**Young's modulus, Poisson's ratio, Debye temperature and mean nearest-neighbour distance for a set of crystals that contain zinc**

Calculations with PBEsol, performed in the unnamed plane-wave code, yield the Young's modulus, Poisson's ratio, Debye temperature and mean nearest-neighbour distance of the 7 crystals that contain zinc listed below.

```
crystal      structure  Young's modulus (GPa)  Poisson's ratio  elastic Debye temperature (K)  mean nearest-neighbour distance (Å)
MgZn2Hg2Te5      I-4m2                  43.65            0.333                            171                               2.7099
ZnBe2Cd3Te6         P1                  55.44            0.306                            209                               2.5419
Ta2Zn3CdN6          C2                 105.24            0.346                            309                               1.9928
MgHf4ZnI2N6     I4/mmm                 158.45            0.286                            350                               2.2820
ZnCdO2            R-3m                 138.10            0.359                            383                               2.2002
Y3ZnN            Pm-3m                 151.70            0.215                            403                               2.5523
MgZn5O6           P3m1                 112.87            0.366                            414                               1.9696
```

Of all crystals listed, MgZn5O6 has the highest Debye temperature (414 K) and MgZn2Hg2Te5 the lowest (171 K). The Young's modulus and the Debye temperature tend to rise together across the table. A counterexample is provided by MgHf4ZnI2N6 and MgZn5O6. The Young's modulus is 158.45 GPa for MgHf4ZnI2N6 and 112.87 GPa for MgZn5O6, so that of MgHf4ZnI2N6 is higher. The Debye temperature is 350 K for MgHf4ZnI2N6 and 414 K for MgZn5O6, so that of MgHf4ZnI2N6 is lower.

It should be kept in mind that these calculations say nothing about whether all of the crystals can be made. Several of them exist only on paper.